Films that contain copper: work function and density of states near the Fermi level

The table lists work function and density of states near the Fermi level for 9 films that contain copper, calculated with revPBE in SIESTA 5.4.2. The crystal structures were relaxed beforehand with PBEsol.

| crystal | crystal structure | film | work function (eV) | DOS within 0.2 eV of the Fermi level (states/eV per atom) |
|---|---|---|---|---|
| Ca2CuO3(010) | Immm | 5.7 Å | 3.2 | 0.4 |
| In4CuAg(100) | I422 | 13.5 Å | 3.7 | 0.4 |
| MgCu3(11-20) | R-3m | 5.4 Å | 3.3 | 0.4 |
| Cu2NCl(100) | C2 | 7.1 Å | 5.3 | 0.5 |
| AlCu(10-10) | R-3m | 4.8 Å | 4.1 | 0.5 |
| Al2CuIr(10-10) | P6_3mc | 7.2 Å | 3.8 | 0.5 |
| CoCu2(110) | I4/mmm | 5.2 Å | 4.3 | 0.9 |
| CoCu3Ag(010) | Imm2 | 3.6 Å | 4.3 | 0.9 |
| NiCu(100) | C2/m | 4.0 Å | 4.9 | 1.2 |

The largest work function is found for Cu2NCl(100) and the smallest work function for Ca2CuO3(010), at 5.3 eV and 3.2 eV. In most cases, the density of states near the Fermi level increases as the work function does. The trend does not hold for Cu2NCl(100) and CoCu2(110). With 5.3 eV against 4.3 eV, the work function of Cu2NCl(100) is larger, while its density of states near the Fermi level, 0.5 states/eV per atom against 0.9 states/eV per atom, is lower.